# Table of volume per atom and density for crystals of three elements

Listed here are 13 crystals of three elements with their volume per atom and density. These are calculated values, obtained with PET-OMat-S in UPET, not measurements. The mean atomic mass is given from the formula of each crystal. No calculation of the structure enters it.

```
crystal    structure  mean atomic mass (u)  volume per atom (Å³)  density (g/cm³)
ZrHf3O8         Pmmm                  62.9                 10.94            9.543
Ta2NbCo9       P-3m1                  82.1                 12.04           11.325
TiAlCu6         Pmm2                  57.0                 12.62            7.501
Mn2Ni3Pt3       P4mm                 108.9                 13.26           13.640
NiPtRu2       P4/mmm                 114.0                 13.57           13.944
Si3GeC2           C2                  30.2                 13.58            3.686
Sr2AgO4       I4/mmm                  49.6                 14.95            5.509
VPt2Si        P2_1/m                 117.3                 15.24           12.779
Sc2Ni2Sn      P4/mbm                  65.2                 17.08            6.340
Mg3Al3Cd          Cm                  38.0                 19.88            3.177
ZrHf2V          Imm2                 124.8                 20.56           10.080
Al2GaAs3        Imm2                  58.1                 23.63            4.081
Ba3SiSe         P3m1                 103.8                 41.43            4.161
```

The density ranges from 3.177 g/cm³ for Mg3Al3Cd to 13.944 g/cm³ for NiPtRu2. As a rule, crystals with a higher mean atomic mass also have a higher density, though the tendency is not strict.

One exception is ZrHf2V. Its mean atomic mass is higher than that of Mn2Ni3Pt3 (124.8 u against 108.9 u), yet its density is lower (10.080 g/cm³ against 13.640 g/cm³). ZrHf2V is less dense than Mn2Ni3Pt3 even though its atoms are heavier. The reason is that they take up more room, 20.56 Å³ per atom against 13.26 Å³, and density is the mean atomic mass divided by the volume per atom. Another case that does not follow the tendency involves Ba3SiSe and ZrHf3O8. With 103.8 u, the mean atomic mass of Ba3SiSe is higher than the 62.9 u of ZrHf3O8, while the density of Ba3SiSe is lower, 4.161 g/cm³ against 9.543 g/cm³. Ba3SiSe has heavier atoms than ZrHf3O8 and is still less dense. The larger volume per atom of Ba3SiSe, 41.43 Å³ compared with 10.94 Å³, accounts for this, since density is mean atomic mass divided by volume per atom. Of the crystals listed, 3 contain platinum. Their mean density is 13.454 g/cm³, while that of the others is 6.540 g/cm³.